**Band gap, electron affinity and ionisation energy of films with (010) faces**

For 10 films with (010) faces, the band gap, electron affinity and ionisation energy were calculated with HSE06@PBE in GPAW and are given in the table. The geometries used here come from an earlier relaxation with PBE.

```
crystal         crystal structure                     film  band gap (eV)  electron affinity (eV)  ionisation energy (eV)
GaInAsP(010)               Pmc2_1                   14.3 Å          1.304                     3.9                    5.19
AlGa2As3(010)                Imm2                   18.3 Å          1.584                     3.8                    5.43
Al2InAsP2(010)                  –  12 Å, As at the surface          1.672                     4.0                    5.71
Cd3TeSeS(010)                Imm2                    8.9 Å          1.821                     4.1                    5.92
Al2InP3(010)                    –   12 Å, P at the surface          1.787                     4.2                    5.97
Ca2PbO4(010)                 Pbam                   19.8 Å          2.652                     3.5                    6.15
Ga3AlN4(010)                   Cm                    8.0 Å          3.052                     3.6                    6.62
SiGeN2O(010)                   Cc                   11.4 Å          3.722                     3.8                    7.52
LuTaO4(010)                  C2/c                   16.3 Å          5.449                     3.0                    8.46
Li2TaNbO6(010)               Amm2                   13.3 Å          5.306                     3.5                    8.84
```

A larger electron affinity mostly goes with a smaller band gap in this table. Compared with AlGa2As3(010), Cd3TeSeS(010) goes against the tendency. Its electron affinity is larger (4.1 eV against 3.8 eV), but its band gap is larger (1.821 eV against 1.584 eV).